# Maximum gap near the Fermi level and distance to the site's neighbours of point defects in crystals that contain tantalum

The table below gives the maximum gap near the Fermi level and distance to the site's neighbours of 16 point defects in crystals that contain tantalum, calculated with PBE in the unnamed code.

```
crystal      crystal structure                                                              defect  max. gap near the Fermi level (eV)  mean distance to neighbours (Å)
TaVO5                   P2_1/m                                                                5% N                                0.90                           1.6549
TaAlN2O                     Cc                                          Ti-doped, cell of 30 atoms                                2.79                           1.9004
TaNbO5                    Immm                                           W-doped, cell of 28 atoms                                1.81                           1.9075
TaNbAl2O8                 Pnc2                                           W-doped, cell of 48 atoms                                2.57                           1.9827
TaNbAl2N4O2                 P1                                                             12.5% C                                1.35                           1.9852
TaNb2BiO10                Amm2                                          Hf-doped, cell of 28 atoms                                1.13                           2.0118
ScTaPb2O6                 Amm2                                          Sb-doped, cell of 30 atoms                                2.47                           2.0455
Sr4TaAlO8                 C2/m                                                             12.5% N                                2.30                           2.0573
Ta2O5                     Cmmm  F-doped, +1.5% biaxial strain in the (001) plane, cell of 28 atoms                                2.36                           2.1385
LiTaO3                     R3c                                          Zn-doped, cell of 70 atoms                                3.62                           2.1917
NaLiTaNbO6                  R3                                          Ni-doped, cell of 40 atoms                                1.07                           2.2004
TaNb2N3                     Cm                                                               25% W                                0.43                           2.2050
YScTa2O8                    P2                                                             12.5% F                                3.20                           2.2439
TaNO                    P2_1/c                                          As-doped, cell of 24 atoms                                1.14                           2.3528
Li2TaNbO6                   R3                                          Pb-doped, cell of 40 atoms                                2.22                           2.5284
TaRuSb            half-Heusler                                          Ir-doped, cell of 24 atoms                                0.65                           2.7046
```

In terms of maximum gap near the Fermi level, Zn-doped LiTaO3 (3.62 eV) and TaNb2N3 with 25% W (0.43 eV) mark the two ends of the range. Within this set, knowing the maximum gap near the Fermi level of a crystal says little about its distance to the site's neighbours.